Results for crystals of space group Imm2 that contain antimony: effective hole mass, volume per atom and band gap

This table holds effective hole mass, volume per atom and band gap for 9 crystals of space group Imm2 that contain antimony. The values come from PBEsol calculations run in VASP.

\begin{tabular}{lrrr}
\hline
crystal & hole mass (mₑ) & volume per atom (Å³) & band gap (eV) \\
\hline
Al3Ga2Sb5 & 0.115 & 29.03 & 0.78 \\
B5Sb3As2 & 0.231 & 16.14 & 0.55 \\
Zr2Pb4Sb2O13 & 0.889 & 14.47 & 1.50 \\
B3SbAsP & 0.238 & 14.22 & 0.43 \\
AlGa2SbAs2 & 0.084 & 24.74 & 0.39 \\
Sc2Al2GaSb5 & 0.342 & 31.17 & 0.70 \\
Al3GaInSb5 & 0.109 & 30.19 & 0.57 \\
Sc2Ga3Sb5 & 0.901 & 31.22 & 0.40 \\
B3SbAs2 & 0.226 & 14.98 & 0.73 \\
\hline
\end{tabular}

For the band gap, the two ends of the table are AlGa2SbAs2 at 0.39 eV and Zr2Pb4Sb2O13 at 1.50 eV. In this table, the band gap and the volume per atom are not related in any clear way.